This table holds calculated formation energy and net spin moment per atom for 11 crystals of space group P4/mmm. The method is PBE, the program Quantum ESPRESSO 7.5.

```
crystal,formation energy (eV/atom),net moment per atom (μB)
FeAuPd6,-0.097,0.61
MgVPI,-0.070,0.00
HfCrCN,-0.713,0.57
Fe4CoNi2Cu,0.013,1.67
Mn2Ni9Pt,-0.088,1.08
Ca2TiCrO6,-2.716,0.20
Fe5Co4Ni,-0.043,2.20
Fe2Rh2N,0.040,1.32
Ba2MnNiO6,-1.770,0.41
Mn6FeNi7,-0.032,2.15
ScMn2CuS4,-0.537,0.32
```

The highest formation energy in the table belongs to Fe2Rh2N, 0.040 eV/atom, the lowest to Ca2TiCrO6, -2.716 eV/atom. As a rule, where the formation energy is higher, the net spin moment per atom is larger too.

MgVPI and HfCrCN run against this: MgVPI has the higher formation energy (-0.070 eV/atom against -0.713 eV/atom), yet its net spin moment per atom is smaller (0.00 μB against 0.57 μB). Fe2Rh2N and Fe5Co4Ni also run against the tendency, since the formation energy is higher for Fe2Rh2N (0.040 eV/atom against -0.043 eV/atom) but the net spin moment per atom of Fe2Rh2N (1.32 μB) is smaller than that of Fe5Co4Ni (2.20 μB). The 5 crystals that contain iron have a mean formation energy of -0.024 eV/atom, the others one of -0.982 eV/atom.